**Volume per atom, density and Young's modulus of crystals that contain strontium from calculation**

Here we gather the calculated volume per atom, density and Young's modulus of 12 crystals that contain strontium. Every value was obtained with PET-OMAD-S using UPET.

```
crystal,volume per atom (Å³),density (g/cm³),Young's modulus (GPa)
SrMo2PbO8 (I-4),14.5,5.8,74.5
SrPd2P2 (I4/mmm),17.2,7.0,138.5
Sr2CaMgCu4P4 (C2/m),18.2,4.7,113.6
SrClF (P4/nmm),19.2,4.1,66.9
Sr3Hf3Al16 (C2/m),20.1,4.6,95.1
SrCaNCl (R3m),20.3,3.6,86.8
Sr4H4Br3Cl (I4mm),20.3,4.3,54.0
SrCa3S4 (Pm-3m),23.5,3.0,92.6
Sr2LiCBr (P4/mmm),23.9,3.8,60.9
SrPdTe (I4_1md),26.5,6.7,60.2
NaSrP (half-Heusler),28.4,2.8,34.1
BaSrAsI (R3m),37.4,4.7,36.0
```

SrPd2P2 stands out with a Young's modulus of 138.5 GPa, the highest in the table, while the Young's modulus of NaSrP, at 34.1 GPa, is the lowest. On the whole, the volume per atom and the Young's modulus move in opposite directions: where the volume per atom is larger, the Young's modulus is mostly lower, with some exceptions. Compare Sr3Hf3Al16 with SrMo2PbO8: Sr3Hf3Al16 has the larger volume per atom, 20.1 Å³ against 14.5 Å³, while its Young's modulus of 95.1 GPa is higher than the 74.5 GPa of SrMo2PbO8. The same reversal appears when SrCa3S4 is compared with SrClF. The volume per atom of SrCa3S4, 23.5 Å³, is larger than that of SrClF, 19.2 Å³, whereas the Young's modulus of SrCa3S4 is higher, at 92.6 GPa against 66.9 GPa. Among the crystals in the table, 3 contain calcium. Their mean Young's modulus is 97.7 GPa, whereas the mean for the others is 68.9 GPa.